All density, lattice parameter a and Fermi velocity values in the following table come from LDA calculations in GPAW. The table covers 7 crystals of the CsCl type.

| crystal | density (g/cm³) | a (Å) | mean Fermi velocity (×10⁵ m/s) |
|---|---|---|---|
| ZnRh | 10.9 | 2.95 | 4.7 |
| AgRu | 11.9 | 3.08 | 3.9 |
| TaAl | 10.8 | 3.17 | 4.4 |
| ScCd | 6.5 | 3.43 | 3.2 |
| LuCd | 10.6 | 3.55 | 4.2 |
| YCd | 6.9 | 3.64 | 2.8 |
| LaCd | 7.5 | 3.81 | 3.6 |

- The highest density in the table belongs to AgRu (11.9 g/cm³), the lowest to ScCd (6.5 g/cm³).
- Crystals with a higher Fermi velocity mostly have a higher density as well.
- Not every pair fits. The density of TaAl is lower than that of AgRu (10.8 g/cm³ against 11.9 g/cm³), although the Fermi velocity of TaAl is higher (4.4 ×10⁵ m/s against 3.9 ×10⁵ m/s).
- Moving one element down its group gives ScCd 6.5 g/cm³, YCd 6.9 g/cm³, LaCd 7.5 g/cm³. The density increases throughout.